Overview of band gaps for crystals of space group I-42d

For 20 crystals of space group I-42d, the table lists band gaps. These are calculated values, obtained with GLLB-SC in GPAW 26.7.0. The structures had already been relaxed with HSE06 before any of these calculations. The mean atomic masses come straight from the chemical formulae rather than from the calculations.

```
crystal  band gap (eV)  mean atomic mass (u)
AgInTe2            0.7                   119
InCuTe2            0.7                   108
CdSiSb2            0.6                    96
MgSnAs2            1.4                    73
AlAgSe2            2.6                    73
CdSiAs2            1.3                    73
CdGeP2             1.6                    62
ZnSnP2             1.6                    62
SnS2               3.8                    61
ZnSiAs2            2.0                    61
CdZnS2             2.8                    60
AgGaS2             2.3                    60
CuBSe2             2.7                    58
CdSiP2             2.4                    51
SnO2               5.2                    50
Ga2SiS             2.3                    50
AlAgS2             3.8                    50
ZnSiP2             2.3                    39
AlCuS2             3.8                    39
SiO2              10.3                    20
```

On the whole, crystals with a higher mean atomic mass have a smaller band gap, though not without exceptions. There are exceptions, such as SnS2 compared with ZnSiP2. The mean atomic mass is higher for SnS2, at 61 u rather than 39 u, and yet the band gap is larger, at 3.8 eV rather than 2.3 eV.

The same happens with AlAgSe2 and ZnSiAs2. AlAgSe2 has the higher mean atomic mass, at 73 u compared with 61 u, and yet its band gap is larger, at 2.6 eV compared with 2.0 eV for ZnSiAs2. Down the group, the band gap drops step by step: CdSiP2 2.4 eV, CdSiAs2 1.3 eV, CdSiSb2 0.6 eV.